## The maximum atomic spin moments of crystals that contain sulfur

Calculations with HSE06 in the unnamed code gave the maximum atomic spin moments of 9 crystals that contain sulfur. The table below shows the results. The crystal structures had been relaxed with PBE+D3(BJ) before these calculations. The mean atomic mass was not computed in the calculations. It is derived from the formula.

<table>
<tr><th>crystal</th><th>mean atomic mass (u)</th><th>max. spin moment of an atom (μB)</th></tr>
<tr><td>CuC2S2N2 (P-1)</td><td>25.67</td><td>0.63</td></tr>
<tr><td>CoS (P4/nmm)</td><td>45.50</td><td>0.73</td></tr>
<tr><td>Ta3VS8 (P3m1)</td><td>70.86</td><td>1.09</td></tr>
<tr><td>VMoTe2SeS (P3m1)</td><td>85.52</td><td>1.17</td></tr>
<tr><td>VInSe2S2 (P3m1)</td><td>64.64</td><td>1.17</td></tr>
<tr><td>VS2 (Imma)</td><td>38.35</td><td>1.24</td></tr>
<tr><td>NbVSnS6 (Cm)</td><td>50.55</td><td>1.46</td></tr>
<tr><td>LaVS4 (P2/m)</td><td>53.02</td><td>1.64</td></tr>
<tr><td>VS2 (Pa-3)</td><td>38.35</td><td>2.31</td></tr>
</table>

Knowing the maximum atomic spin moment of a crystal in this table says little about its mean atomic mass. VS2 (Pa-3) has the largest maximum atomic spin moment in the table (2.31 μB). The smallest belongs to CuC2S2N2 (0.63 μB).